### A computational survey of lattice parameter a and effective electron mass in crystals of space group P3m1

We report the lattice parameter a and effective electron mass of 8 crystals of space group P3m1, calculated at the PBE+D3(BJ) level with GPAW.

<table>
<tr><th>crystal</th><th>a (Å)</th><th>electron mass (mₑ)</th></tr>
<tr><td>GaAlAs2</td><td>4.011</td><td>0.07</td></tr>
<tr><td>GaInS2</td><td>3.730</td><td>0.16</td></tr>
<tr><td>Mo2Te3Se</td><td>3.433</td><td>0.47</td></tr>
<tr><td>Hf3SnSe5S3</td><td>3.702</td><td>0.50</td></tr>
<tr><td>Zr2Sn3Se5S5</td><td>3.725</td><td>0.57</td></tr>
<tr><td>WMo3Se5S3</td><td>3.227</td><td>0.65</td></tr>
<tr><td>Mo4SeS7</td><td>3.163</td><td>0.65</td></tr>
<tr><td>AlGa2InS4</td><td>3.651</td><td>0.66</td></tr>
</table>

A larger effective electron mass is, for the most part, accompanied by a smaller lattice parameter a. One exception is Zr2Sn3Se5S5 relative to Mo2Te3Se. The effective electron mass is 0.57 mₑ for Zr2Sn3Se5S5 and 0.47 mₑ for Mo2Te3Se, but the lattice parameter a of Zr2Sn3Se5S5, 3.725 Å, is larger than the 3.433 Å of Mo2Te3Se. Of the crystals considered, GaAlAs2 has the largest lattice parameter a, at 4.011 Å, whereas Mo4SeS7 has the smallest, at 3.163 Å. Averaged over the 3 crystals that contain molybdenum, the lattice parameter a is 3.274 Å. For the other crystals the mean is 3.764 Å.

Calculations of this sort leave open whether every crystal here can be made, and some remain purely theoretical.